Maximum atomic spin moment and formation energy for crystals that contain palladium

This table collects calculated maximum atomic spin moment and formation energy for 16 crystals that contain palladium, obtained with PBE+U as implemented in VASP. Mean atomic masses were obtained from the formulas, not from the calculations.

```
crystal       structure  max. spin moment of an atom (μB)  mean atomic mass (u)  formation energy (eV/atom)
Rb3VPdO4           Cmcm                              1.75                    53                       −1.65
Na2CrPdF7          Imma                              2.88                    31                       −2.60
Eu3CuPd8As6        C2/m                              6.71                   101                       −0.70
Gd3Ni11Pd2B2       Cmmm                              6.92                    75                       −0.42
Ni3PdF8             R-3                              1.84                    36                       −2.06
Rb3MnPdO4          Cmcm                              3.79                    54                       −1.57
Gd3Pd4Bi8          Pbam                              6.97                   171                       −0.54
Eu3Pd5Si           Imma                              6.74                   113                       −0.67
GdGa2Pd3         P6/mmm                              6.95                   103                       −0.73
Gd4Pd4Ge3          C2/c                              6.99                   116                       −0.87
GdPd2Ge            Pnma                              6.91                   111                       −0.87
Gd3Pd6Sb5          Pmmn                              6.94                   123                       −0.83
RbGdPdO3           C2/m                              6.84                    66                       −2.29
RbFePdF5           Imma                              3.79                    43                       −2.36
EuZnPd             Pnma                              6.74                   108                       −0.59
Eu3Pd20As6        Fm-3m                              6.73                   105                       −0.52
```

In general, a larger maximum atomic spin moment goes with a higher mean atomic mass in this table, though not in every case. One case against the tendency: GdGa2Pd3, with a larger maximum atomic spin moment than Eu3Pd5Si (6.95 μB against 6.74 μB), has a mean atomic mass of 103 u, which is lower than the 113 u of Eu3Pd5Si. Of all entries, Gd4Pd4Ge3 has the largest maximum atomic spin moment (6.99 μB) and Rb3VPdO4 the smallest (1.75 μB).